Ionisation energy and electron affinity across films with (001) faces

The table lists the ionisation energy and electron affinity of 11 films with (001) faces, which we calculate with LDA in VASP. The structures come from a prior relaxation with r2SCAN.

| crystal | crystal structure | film | ionisation energy (eV) | electron affinity (eV) |
|---|---|---|---|---|
| HfO2(001) | P2_1/c | 5.2 Å | 7.5 | 3.32 |
| RbCl(001) | rock salt | 13.4 Å | 6.2 | 1.71 |
| Pb3Se2S(001) | Immm | 19.2 Å | 4.7 | 4.58 |
| ThGeO4(001) | I4_1/a | 8.6 Å | 7.1 | 3.29 |
| Hf2N2O(001) | C2/c | 4.8 Å | 2.9 | 2.53 |
| GaAs(001) | Pa-3 | 10.4 Å | 5.0 | 4.46 |
| Sc2AlN3(001) | I4/mmm | 13.1 Å | 3.4 | 3.34 |
| LiAgCl2(001) | – | 11 Å, Li at the surface | 5.6 | 3.79 |
| TiO2(001) | C2/m | 12.5 Å | 7.2 | 4.83 |
| CsReO4(001) | I4_1/amd | 11.0 Å | 7.7 | 3.54 |
| CsI3(001) | Pnma | 10.1 Å | 6.1 | 4.22 |

The electron affinity and the ionisation energy show no clear relation in this table. ThGeO4(001) and Sc2AlN3(001) have nearly the same electron affinity (3.29 eV and 3.34 eV), but their ionisation energy differs clearly (7.1 eV against 3.4 eV).